**Mean nearest-neighbour distance and work function in films that contain gold**

For 18 films that contain gold, the mean nearest-neighbour distance and work function given below were obtained from PBEsol calculations performed in VASP.

| crystal | crystal structure | film | mean nearest-neighbour distance (Å) | work function (eV) |
|---|---|---|---|---|
| AlNi2AuSb2(11-20) | R3m | 8.3 Å | 2.49 | 4.720 |
| Ti2CuAu(110) | P4mm | 9.0 Å | 2.59 | 4.474 |
| LiInCuAu(110) | F-43m | 6.6 Å | 2.63 | 3.893 |
| Ga4Au3Sb2(111) | – | 10 Å, Sb at the surface | 2.64 | 4.206 |
| CuAu(110) | P4/mmm | 12.0 Å | 2.65 | 5.007 |
| Zn2Ag3Au5(11-20) | – | 7 Å, Zn at the surface | 2.67 | 4.511 |
| AuPd(11-20) | – | 8 Å, Au at the surface | 2.69 | 5.187 |
| Mg2AuHg(0001) | – | 8 Å, Hg at the surface | 2.74 | 4.288 |
| CuAu3(111) | Cu3Au type | 9.2 Å | 2.75 | 5.117 |
| AuPdSn8(010) | – | 12 Å, Sn at the surface | 2.77 | 4.092 |
| Ag5Au4(100) | I4/mmm | 8.6 Å | 2.80 | 4.514 |
| Ag2Au3(001) | Immm | 7.2 Å | 2.81 | 4.402 |
| Ag3Au2Pt3(0001) | – | 9 Å, Pt at the surface | 2.81 | 5.612 |
| In2Au(111) | antifluorite | 15.1 Å | 2.83 | 4.111 |
| Mg3Ag3Au2(0001) | – | 9 Å, Mg at the surface | 2.84 | 4.240 |
| Ag2Au(111) | – | 7 Å, Ag at the surface | 2.87 | 4.726 |
| ZrHfAu(001) | – | 12 Å, Zr at the surface | 2.91 | 4.049 |
| K2Au3(100) | Immm | 9.7 Å | 2.93 | 2.990 |

The mean nearest-neighbour distance ranges from 2.49 Å for AlNi2AuSb2(11-20) to 2.93 Å for K2Au3(100). The table reveals no consistent connection between work function and mean nearest-neighbour distance.